Calculated Poisson's ratio and elastic constant C33 of crystals of space group P-6m2

For 11 crystals of space group P-6m2, the table gives the Poisson's ratio and elastic constant C33. These are calculated values, obtained with PET-MAD-S 1.6 in UPET 0.3.1.

\begin{tabular}{lrr}
\hline
crystal & Poisson's ratio & C33 (GPa) \\
\hline
Ag2SnBi & 0.47 & 95 \\
CuPd2Bi & 0.44 & 176 \\
LiScSe2 & 0.39 & 155 \\
W2MoN3 & 0.33 & 594 \\
NbRuMoC & 0.32 & 484 \\
Rh9Mo & 0.31 & 449 \\
Na6BiAs & 0.29 & 49 \\
W2SiB & 0.26 & 412 \\
BaAlPb & 0.22 & 58 \\
Mo2AsP & 0.21 & 449 \\
Mo2SiP & 0.18 & 480 \\
\hline
\end{tabular}

We find no clear connection between the elastic constant C33 and the Poisson's ratio of these crystals. The mean elastic constant C33 is 491 GPa for the 5 crystals that contain molybdenum and 158 GPa for all the others.